Below are calculated maximum shift of a host atom and maximum gap near the Fermi level for 6 point defects in crystals that contain germanium. Method: r2SCAN, program: GPAW.

```
crystal,crystal structure,defect,max. shift of a host atom (Å),max. gap near the Fermi level (eV)
Ti3GeO8,Cm,"O vacancy (site 6 of 8), cell of 35 atoms",0.25,3.253
SiGe5N8,Pm,"Si-on-Ge antisite (site 5 of 5), cell of 28 atoms",0.09,3.103
Mg8SiGe3,Pm-3m,"Si-on-Ge antisite, cell of 24 atoms",0.01,0.344
Si2GeSnO8,Cmm2,"Si vacancy (site 1 of 2), cell of 23 atoms",0.16,3.186
Si4Ge3,Cm,"Ge-on-Si antisite (site 4 of 8), cell of 28 atoms",0.04,0.731
InCuGeSe4,I-4,"In vacancy, cell of 34 atoms",0.19,1.003
```

Of all the crystals here, the Si-on-Ge antisite in Mg8SiGe3 has the smallest maximum gap near the Fermi level, 0.344 eV, and the O vacancy in Ti3GeO8 the largest, 3.253 eV. Crystals with a larger maximum gap near the Fermi level mostly have a larger maximum shift of a host atom as well, though not in every case. Compare the Si-on-Ge antisite in SiGe5N8 and the In vacancy in InCuGeSe4: the Si-on-Ge antisite in SiGe5N8 has a maximum gap near the Fermi level of 3.103 eV and the In vacancy in InCuGeSe4 one of 1.003 eV, so the Si-on-Ge antisite in SiGe5N8 has the larger maximum gap near the Fermi level. Its maximum shift of a host atom is smaller, though: 0.09 Å for the Si-on-Ge antisite in SiGe5N8, 0.19 Å for the In vacancy in InCuGeSe4.